## Results for crystals of space group Amm2 that contain oxygen: band gaps

We calculated band gaps for 15 crystals of space group Amm2 that contain oxygen with revTPSS in VASP, and the results are collected in the table below. The geometries were taken as relaxed with PBEsol, a different method from the one used for these results. Keep in mind that the mean atomic mass is taken from the formula rather than calculated.

\begin{tabular}{lrr}
\hline
crystal & band gap (eV) & mean atomic mass (u) \\
\hline
Hf2NbGeO8 & 0.000 & 54 \\
Hf2NbMoO8 & 0.000 & 56 \\
BaSrRu2O6 & 0.000 & 52 \\
Hf2NbSnO8 & 0.000 & 58 \\
KInCu2O4 & 0.000 & 43 \\
RbInCu2O4 & 0.000 & 49 \\
ZrHf2NbO8 & 0.000 & 56 \\
TaSbO5 & 1.537 & 55 \\
ZrTiPb2O6 & 2.218 & 65 \\
Ba4HfTi2SnO12 & 2.465 & 57 \\
Zr2AlTlO6 & 2.850 & 51 \\
Zr2InTlO6 & 2.983 & 60 \\
BaSrZr2O6 & 3.395 & 50 \\
ScZr2TlO6 & 3.431 & 53 \\
KLaHf2O6 & 3.629 & 63 \\
\hline
\end{tabular}

Averaged over the 4 crystals that contain niobium, the band gap is 0.000 eV. The others average 2.046 eV. We could not find any clear link between mean atomic mass and band gap in these results.